The ionisation energy, minimum direct gap and electron affinity below are computed values. We got them with LAK in VASP 6.6.1, for 10 films that contain magnesium. The geometries here were relaxed with PBEsol first. These calculations used them as they were.

| crystal | crystal structure | film | ionisation energy (eV) | minimum direct gap (eV) | electron affinity (eV) |
|---|---|---|---|---|---|
| Mg3ZnSnO5(100) | – | 9 Å, Sn at the surface | 5.421 | 1.373 | 4.34 |
| Mg4ZnO5(100) | – | 9 Å, Mg at the surface | 4.499 | 0.340 | 4.16 |
| MgGeN2(11-20) | P3m1 | 9.6 Å | 5.092 | 1.387 | 3.71 |
| Mg2AsCl(11-20) | R3m | 6.5 Å | 4.790 | 1.116 | 3.68 |
| MgZn2CdTe4(010) | Cm | 6.6 Å | 5.496 | 2.312 | 3.39 |
| Mg2SnO4(010) | Pbam | 14.7 Å | 7.165 | 3.977 | 3.29 |
| MgTe(10-10) | P6_3mc | 7.9 Å | 5.923 | 2.734 | 3.28 |
| Mg3ZnSn2O6(100) | – | 13 Å, Sn at the surface | 5.138 | 2.594 | 3.05 |
| MgPbO2(100) | P4/nmm | 4.0 Å | 4.860 | 2.044 | 2.83 |
| CaMgTe2(11-20) | P3m1 | 7.1 Å | 5.488 | 2.920 | 2.59 |

Which crystal has the highest ionisation energy? That's Mg2SnO4(010), at 7.165 eV. The lowest belongs to Mg4ZnO5(100), at 4.499 eV. Put the ionisation energy next to the minimum direct gap. Mostly, when one goes up, so does the other. But look at Mg3ZnSnO5(100) and MgPbO2(100). Mg3ZnSnO5(100) has the higher ionisation energy, 5.421 eV against 4.860 eV. Yet its minimum direct gap is smaller: 1.373 eV against 2.044 eV. Here's a pair worth a look. Ionisation energy: 5.421 eV for Mg3ZnSnO5(100), 5.488 eV for CaMgTe2(11-20). Close. Minimum direct gap: 1.373 eV and 2.920 eV. Not close. Mean ionisation energy: 5.908 eV for the 3 crystals that contain tin, 5.164 eV for the others.